Surface energy and mean nearest-neighbour distance of films with (010) faces that contain copper: calculated values

The table lists the calculated surface energy and mean nearest-neighbour distance of 6 films with (010) faces that contain copper. All values were obtained with MEAM in LAMMPS 22 Jul 2025.

\begin{tabular}{lrrrr}
\hline
crystal & crystal structure & film & surface energy (J/m²) & mean nearest-neighbour distance (Å) \\
\hline
Cu5Pt(010) & Cmmm & 21.5 Å & 1.27 & 2.5607 \\
NiCu5(010) & C2/m & 15.1 Å & 1.44 & 2.5015 \\
NiCu2(010) & Immm & 3.6 Å & 1.49 & 2.4533 \\
Cu4Pd(010) & I4/m & 5.5 Å & 1.51 & 2.5188 \\
Cu3Pt(010) & C2/m & 8.1 Å & 1.71 & 2.5092 \\
Cu2Pt(010) & P2\_1/m & 6.7 Å & 1.76 & 2.5154 \\
\hline
\end{tabular}

The mean nearest-neighbour distance ranges from 2.4533 Å for NiCu2(010) to 2.5607 Å for Cu5Pt(010). Ordering the crystals by surface energy gives no recognisable order in the mean nearest-neighbour distance.